**Computed values of change in volume per atom and distance to the site's neighbours for cadmium-doped crystals**

The following table contains calculated change in volume per atom and distance to the site's neighbours for 8 cadmium-doped crystals. The calculations used GFN1-xTB as implemented in tblite.

| crystal | crystal structure | defect | change in volume (%) | mean distance to neighbours (Å) |
|---|---|---|---|---|
| BAs | zinc blende | Cd-doped, cell of 54 atoms | 3.4 | 2.3408 |
| Al3AsP2 | C222 | Cd-doped, cell of 24 atoms | 2.6 | 2.7687 |
| Al2GaAs3 | Imm2 | Cd-doped, cell of 30 atoms | 2.0 | 2.6842 |
| Ga2AsP | R3m | Cd-doped, cell of 28 atoms | 1.4 | 2.6611 |
| Ga3InAs4 | P-43m | Cd-doped, cell of 32 atoms | 1.3 | 2.6702 |
| Al2Ga3As5 | R3m | Cd-doped, cell of 30 atoms | 1.2 | 2.6667 |
| GaAs | I-4m2 | Cd-doped, −3% biaxial strain in the (001) plane, cell of 32 atoms | 1.0 | 2.6165 |
| AlGaInAs3 | P3m1 | Cd-doped, cell of 24 atoms | 0.5 | 2.6550 |

The largest and smallest values of the change in volume per atom are those of Cd-doped BAs (3.4 %) and Cd-doped AlGaInAs3 (0.5 %). The change in volume per atom does not vary in any consistent way with the distance to the site's neighbours among these crystals.